The formation energy, density, maximum zone-centre phonon frequency without LO shift and mean nearest-neighbour distance below were calculated for 13 crystals of space group P-4m2 with AM05, using SIESTA.

| crystal | formation energy (eV/atom) | density (g/cm³) | max. phonon at Γ, no LO shift (cm⁻¹) | mean nearest-neighbour distance (Å) |
|---|---|---|---|---|
| NaLiHgTe2 | −0.578 | 5.4 | 285 | 2.896 |
| Al4AsP3 | −0.499 | 2.7 | 461 | 2.395 |
| GaBN2 | −0.784 | 5.3 | 947 | 1.708 |
| ZnCdSe2 | −0.566 | 5.4 | 206 | 2.524 |
| Rb3K3Ag2O2 | −0.559 | 3.2 | 271 | 2.930 |
| YGaN2 | −0.967 | 5.3 | 597 | 2.077 |
| YGaP2 | −0.553 | 3.6 | 333 | 2.490 |
| KMgScN2 | −0.961 | 2.4 | 507 | 2.303 |
| Rb3K3Cu2O2 | −0.345 | 2.8 | 282 | 2.904 |
| Pb2SeS | −0.360 | 5.8 | 202 | 2.879 |
| In4AsP3 | −0.214 | 4.9 | 323 | 2.579 |
| YGaAs2 | −0.511 | 4.5 | 225 | 2.583 |
| NaAgHgTe2 | −0.272 | 6.6 | 193 | 2.873 |

- Maximum zone-centre phonon frequency without LO shift ranges from 193 cm⁻¹ for NaAgHgTe2 to 947 cm⁻¹ for GaBN2.
- Crystals with a larger mean nearest-neighbour distance mostly have a lower maximum zone-centre phonon frequency without LO shift.
- NaLiHgTe2 and ZnCdSe2 break the pattern. The mean nearest-neighbour distance of NaLiHgTe2 is larger (2.896 Å against 2.524 Å), but its maximum zone-centre phonon frequency without LO shift is higher (285 cm⁻¹ against 206 cm⁻¹).